Table of effective hole mass and band gap for crystals of space group Cm

For this table I ran CP2K with PBE+D3 on 9 crystals of space group Cm and took their effective hole mass and band gap from the output. Before these calculations I had relaxed the crystal structures with PBEsol. I added the mean atomic mass for comparison, but it comes straight from the formula rather than from the calculations.

\begin{tabular}{lrrr}
\hline
crystal & mean atomic mass (u) & hole mass (mₑ) & band gap (eV) \\
\hline
ZnCd2Te3 & 112.2 & 0.177 & 0.91 \\
Zn2Cd2TeSe3 & 90.0 & 0.193 & 0.38 \\
AlIn5P6 & 65.6 & 0.178 & 0.99 \\
K3Na3Cu6As4 & 54.2 & 0.465 & 0.71 \\
Zn3CdO4 & 46.6 & 0.263 & 0.36 \\
MgZn2Cd2O5 & 46.0 & 0.352 & 0.48 \\
Al3As2P & 43.6 & 0.273 & 1.44 \\
MgZn3CdO5 & 41.3 & 0.447 & 0.70 \\
MgZn4O5 & 36.6 & 0.568 & 1.08 \\
\hline
\end{tabular}

Where the mean atomic mass is higher, the effective hole mass is mostly smaller. Compare K3Na3Cu6As4 with Al3As2P. The mean atomic mass of K3Na3Cu6As4 is 54.2 u, that of Al3As2P 43.6 u, but the effective hole mass of K3Na3Cu6As4, 0.465 mₑ, is larger than that of Al3As2P, 0.273 mₑ.

The effective hole mass ranges from 0.177 mₑ for ZnCd2Te3 up to 0.568 mₑ for MgZn4O5. For the 3 crystals that contain magnesium I get a mean effective hole mass of 0.456 mₑ, against 0.258 mₑ for all the others.